Listed here are 10 crystals of space group C2/m that contain carbon with their formation energy and volume per atom. The values come from calculations with SevenNet-0, run in SevenNet.

| crystal | formation energy (eV/atom) | volume per atom (Å³) |
|---|---|---|
| Zr4Hf2C3N3 | −1.378 | 12.55 |
| Hf8C3N3 | −1.206 | 13.89 |
| Hf2Ta3C5 | −0.825 | 11.67 |
| HfTa5C6 | −0.716 | 11.44 |
| Ta8Nb2C5 | −0.611 | 14.10 |
| Ti5SnC6 | −0.526 | 10.77 |
| TaNb2C3 | −0.475 | 11.35 |
| Li2Se3C | −0.268 | 22.40 |
| MgCd2C3N6 | −0.227 | 12.77 |
| Mo6C5 | −0.124 | 11.34 |

Across these crystals, formation energies and volumes per atom vary without evident connection.